The table lists the change in volume per atom and distance to the site's neighbours of 9 point defects in crystals that contain selenium, all calculated with SevenNet-0+D3(BJ) in SevenNet 0.13.0.

| crystal | crystal structure | defect | change in volume (%) | mean distance to neighbours (Å) |
|---|---|---|---|---|
| ZnGeSeC | I2_12_12_1 | 25% Li | 0.65 | 2.16 |
| MoSe2 | P6_3/mmc | Sb-doped, cell of 24 atoms | 1.61 | 2.70 |
| TiSnSeS3 | P3m1 | Br-doped, cell of 24 atoms | 0.27 | 2.65 |
| GaInSe2 | P3m1 | 8.33% Sn | 0.55 | 2.68 |
| In4Te2SeS | P3m1 | Br-doped, cell of 32 atoms | 0.13 | 2.90 |
| In2TeSe | P-6m2 | 12.5% As | -0.31 | 2.62 |
| Mo4Te3Se2S3 | P3m1 | Bi-doped, cell of 36 atoms | 0.26 | 2.77 |
| MgCd5TeSe5 | Cm | Zn-doped, cell of 36 atoms | -1.30 | 2.49 |
| Ga2TeSe | P-6m2 | Bi-doped, cell of 32 atoms | 0.66 | 2.72 |

At 2.90 Å, the distance to the site's neighbours of Br-doped In4Te2SeS is the largest in the table. At the other end stands ZnGeSeC with 25% Li, whose distance to the site's neighbours of 2.16 Å is the smallest. Sorting the crystals by change in volume per atom leaves their distance to the site's neighbours without any recognisable pattern. For ZnGeSeC with 25% Li and Bi-doped Ga2TeSe, the changes in volume per atom nearly agree at 0.65 % and 0.66 %, while the distances to the site's neighbours, 2.16 Å and 2.72 Å, are clearly apart.